# Computed formation energy and mean nearest-neighbour distance for crystals that contain silicon

The table below lists formation energy and mean nearest-neighbour distance for 10 crystals that contain silicon, calculated with SevenNet-l3i5 in SevenNet 0.13.0. The average atomic mass column is taken from the chemical formula, not computed.

```
crystal,formation energy (eV/atom),mean nearest-neighbour distance (Å),mean atomic mass (u)
Li4Ti2SiGeO10 (P-4m2),-2.52,1.79,21
MgZnSi2P3N (P1),-0.43,2.05,32
Si5Ge (Cmc2_1),0.12,2.37,36
Si5Ge (P3m1),0.01,2.38,36
CdSiO3 (Pmn2_1),-1.86,1.72,38
Mg4Hf2SiGeN8 (P1),-1.06,1.94,42
Ni2PdSi3 (P4mm),-0.45,2.35,51
TiPdSi (F222),-0.56,2.65,61
Hf5SiN8 (R-3m),-1.46,2.03,74
NiIr5Si3Ge3 (Imm2),-0.29,2.41,110
```

Crystals with a higher formation energy tend to have a larger mean nearest-neighbour distance as well, though not without exceptions. Compare Si5Ge (Cmc2_1) with TiPdSi: formation energy 0.12 eV/atom against −0.56 eV/atom, so Si5Ge (Cmc2_1) has the higher formation energy. Its mean nearest-neighbour distance, 2.37 Å, is still smaller than the 2.65 Å of TiPdSi. Mean nearest-neighbour distance ranges from 1.72 Å for CdSiO3 to 2.65 Å for TiPdSi.